## Crystals that contain tin: mean nearest-neighbour distance and density

Calculations with PET-OMat-S in UPET supply the mean nearest-neighbour distance and density of the 9 crystals that contain tin shown below. Unlike the other columns, the mean atomic mass requires no calculation, being fixed by the formula.

```json
[
  {"crystal": "Ge3Sn3N8", "structure": "Pm", "mean atomic mass (u)": 49, "mean nearest-neighbour distance (Å)": 1.909, "density (g/cm³)": 5.476},
  {"crystal": "In2NiSnO6", "structure": "P-6m2", "mean atomic mass (u)": 50, "mean nearest-neighbour distance (Å)": 2.043, "density (g/cm³)": 6.402},
  {"crystal": "TlCuSn2P4", "structure": "I-4", "mean atomic mass (u)": 79, "mean nearest-neighbour distance (Å)": 2.416, "density (g/cm³)": 5.329},
  {"crystal": "Si3Ge12Sn", "structure": "Pm", "mean atomic mass (u)": 67, "mean nearest-neighbour distance (Å)": 2.465, "density (g/cm³)": 4.673},
  {"crystal": "In3Cu2Au2Sn", "structure": "Pmm2", "mean atomic mass (u)": 123, "mean nearest-neighbour distance (Å)": 2.735, "density (g/cm³)": 10.084},
  {"crystal": "Cu3Ag3SnBi", "structure": "Pmm2", "mean atomic mass (u)": 105, "mean nearest-neighbour distance (Å)": 2.744, "density (g/cm³)": 9.660},
  {"crystal": "SnPb2SeS2", "structure": "I4mm", "mean atomic mass (u)": 113, "mean nearest-neighbour distance (Å)": 2.856, "density (g/cm³)": 6.740},
  {"crystal": "Sn3Te2Se", "structure": "I4/mmm", "mean atomic mass (u)": 115, "mean nearest-neighbour distance (Å)": 3.074, "density (g/cm³)": 6.122},
  {"crystal": "Na2In3Sn3", "structure": "Pmmm", "mean atomic mass (u)": 93, "mean nearest-neighbour distance (Å)": 3.341, "density (g/cm³)": 5.819}
]
```

The mean atomic mass generally increases with the density. Where the density is higher, the mean atomic mass is for the most part higher too. An exception is found in Ge3Sn3N8 and Si3Ge12Sn. The density of Ge3Sn3N8 is higher (5.476 g/cm³ against 4.673 g/cm³), but its mean atomic mass, at 49 u, is lower than that of Si3Ge12Sn, at 67 u. Although its atoms are heavier, Si3Ge12Sn is the less dense of the two, because they take up more room: 23.862 Å³ per atom against 14.860 Å³ for Ge3Sn3N8.